# Density, minimum direct gap and mean nearest-neighbour distance in a set of crystals that contain oxygen

For 10 crystals that contain oxygen, I calculated density, minimum direct gap and mean nearest-neighbour distance with revPBE in SIESTA 5.4.2, and the table collects them.

```
crystal    structure  density (g/cm³)  minimum direct gap (eV)  mean nearest-neighbour distance (Å)
SiO2          C222_1            2.247                    5.857                                1.633
SiO2           I-42d            2.269                    6.208                                1.645
SiGeO4         F-43m            2.294                    3.558                                1.652
Li2ScAlO4      P-3m1            2.658                    3.417                                1.863
ZrMoO5            Pm            4.444                    1.286                                1.899
CrFeO3           R32            5.096                    0.550                                1.968
La2BeSnO6        R-3            6.746                    3.473                                2.043
Zr3SiO8         R-3m            5.575                    2.447                                2.072
Mg4ZnO5         I4/m            3.992                    3.447                                2.146
ZrHfPb2O6     P4/mmm            8.759                    2.342                                2.268
```

Of all entries, ZrHfPb2O6 shows the highest density, 8.759 g/cm³, and SiO2 (C222_1) the lowest, 2.247 g/cm³. Mostly, the crystals with a larger mean nearest-neighbour distance also show a higher density.

Against the tendency, Mg4ZnO5 and CrFeO3 stand the other way round in density: Mg4ZnO5 has the larger mean nearest-neighbour distance (2.146 Å vs. 1.968 Å), but a density of 3.992 g/cm³, which is lower than 5.096 g/cm³. Averaged over the 3 crystals that contain zirconium, the density is 6.259 g/cm³, compared with 3.615 g/cm³ for the rest.